Here we give the maximum atomic spin moment and gap between filled and empty levels for 13 point defects in crystals that contain nitrogen. These are calculated values, obtained with PBEsol in SIESTA 5.4.2. The crystal structures used here had been relaxed beforehand with r2SCAN.

```
crystal     crystal structure                                               defect  max. spin moment of an atom (μB)  gap between filled and empty levels (eV)
KH2N                   P2_1/m                     N interstitial, cell of 33 atoms                              0.41                                     1.039
Si3N4                  P6_3/m                           Cr-doped, cell of 28 atoms                              1.75                                     0.558
LiH2N                     I-4            H vacancy (site 2 of 2), cell of 31 atoms                              0.75                                     0.532
SiGeN2O                    Cc  N vacancy (next to 2 Ge and 1 Si), cell of 29 atoms                              0.38                                     0.349
Sc3AlIn2N6               P31m                         Sc vacancy, cell of 35 atoms                              0.70                                     0.266
Zr3Si3N8                   R3                            C-doped, cell of 28 atoms                              0.27                                     0.234
Hf2N2O                   C2/m                                              8.33% C                              0.33                                     0.226
Hf3Ge3N8                 Imm2                            C-doped, cell of 28 atoms                              0.53                                     0.186
Si2GeN4                P2_1/m           Si vacancy (site 2 of 2), cell of 27 atoms                              0.87                                     0.000
YScN2                  P4/mmm                     N interstitial, cell of 33 atoms                              0.19                                     0.000
InN                  wurtzite                                             12.5% Mn                              3.52                                     0.000
AlN                  wurtzite                           Ge-doped, cell of 36 atoms                              0.22                                     0.000
Li2MnN2                 P-3m1                         Mn vacancy, cell of 44 atoms                              2.66                                     0.000
```

Knowing the gap between filled and empty levels of a crystal in this set tells us little about its maximum atomic spin moment.